**Calculated density, maximum zone-centre phonon frequency without LO shift, lattice parameter a and minimum optical phonon frequency of crystals of space group F-43m that contain platinum**

Listed below are 17 crystals of space group F-43m that contain platinum, each with its density, maximum zone-centre phonon frequency without LO shift, lattice parameter a and minimum optical phonon frequency, all calculated with PET-OMAD-S as implemented in UPET 0.3.1.

```
crystal   density (g/cm³)  max. phonon at Γ, no LO shift (cm⁻¹)  a (Å)  min. optical phonon at Γ (cm⁻¹)
TaAgPtRu             15.7                                   196  6.281                            125.0
ZnPt2Sn              14.8                                   163  6.371                             94.2
LiGaAuPt             13.1                                   352  6.197                            122.9
AlAgPtRu             12.3                                   261  6.152                            140.3
LiAgPtSn             10.9                                   326  6.395                            126.9
LiGaAgPt             10.7                                   350  6.179                            134.0
MgGaAgPt             10.4                                   254  6.328                            113.9
LiGaCdPt             10.3                                   333  6.274                            123.2
LiZnPtSn             10.3                                   333  6.288                            123.5
LiGaInPt             10.2                                   318  6.318                            118.6
Li2PtSb               8.9                                   369  6.278                            121.8
LiMgPtSn              8.7                                   340  6.413                            118.2
Li2InPt               8.6                                   379  6.294                            134.7
Li2GaPt               8.6                                   427  5.988                            153.5
Li2CdPt               8.6                                   360  6.293                            130.6
Be5Pt                 7.6                                   880  5.943                            272.9
Li2AlPt               7.3                                   441  5.991                            210.9
```

Within this set, the largest lattice parameter a belongs to LiMgPtSn (6.413 Å), while the smallest lattice parameter a is found for Be5Pt (5.943 Å). Crystals with a larger lattice parameter a tend, on the whole, to have a lower minimum optical phonon frequency. Li2InPt departs from this tendency. Its lattice parameter a is larger than that of LiGaAuPt (6.294 Å against 6.197 Å), yet its minimum optical phonon frequency is higher (134.7 cm⁻¹ against 122.9 cm⁻¹).